## Crystals of space group Pm that contain nitrogen and their calculated density, Poisson's ratio and longitudinal speed of sound

We consider 10 crystals of space group Pm that contain nitrogen. Their density, Poisson's ratio and longitudinal speed of sound, given in the table, are results of PET-OMat-S calculations carried out in UPET 0.3.1.

| crystal | density (g/cm³) | Poisson's ratio | longitudinal speed of sound (km/s) |
|---|---|---|---|
| HfTiN | 9.514 | 0.25 | 6.1 |
| CrMo3CN3 | 8.381 | 0.28 | 8.3 |
| AlIn7AsN7 | 6.249 | 0.31 | 5.2 |
| GaIn3As2N2 | 5.931 | 0.32 | 4.5 |
| ScAlIn2N4 | 5.204 | 0.31 | 6.5 |
| Y3Sc4GaN8 | 5.154 | 0.26 | 7.4 |
| Y3Sc4AlN8 | 4.862 | 0.22 | 8.1 |
| Si3Ge2SnN8 | 4.489 | 0.28 | 7.6 |
| ScAl2GaN4 | 3.940 | 0.29 | 8.4 |
| Si5GeP2N6 | 3.154 | 0.29 | 8.7 |

The longitudinal speed of sound ranges from 4.5 km/s for GaIn3As2N2 to 8.7 km/s for Si5GeP2N6. The longitudinal speed of sound and the density tend to move in opposite directions: where the longitudinal speed of sound is higher, the density is mostly lower. The tendency does not hold in every case. Compare CrMo3CN3 and ScAlIn2N4: the former has the higher longitudinal speed of sound (8.3 km/s against 6.5 km/s), but its density is higher (8.381 g/cm³ against 5.204 g/cm³). If we separate the 3 crystals that contain indium from the rest, we find a mean longitudinal speed of sound of 5.4 km/s for them and of 7.8 km/s for the others. The longitudinal speed of sound hardly distinguishes CrMo3CN3 (8.3 km/s) from ScAl2GaN4 (8.4 km/s). The density, however, does: 8.381 g/cm³ for CrMo3CN3, 3.940 g/cm³ for ScAl2GaN4.

These calculations say nothing about whether all of the crystals can be made. Some are purely hypothetical and exist only on paper.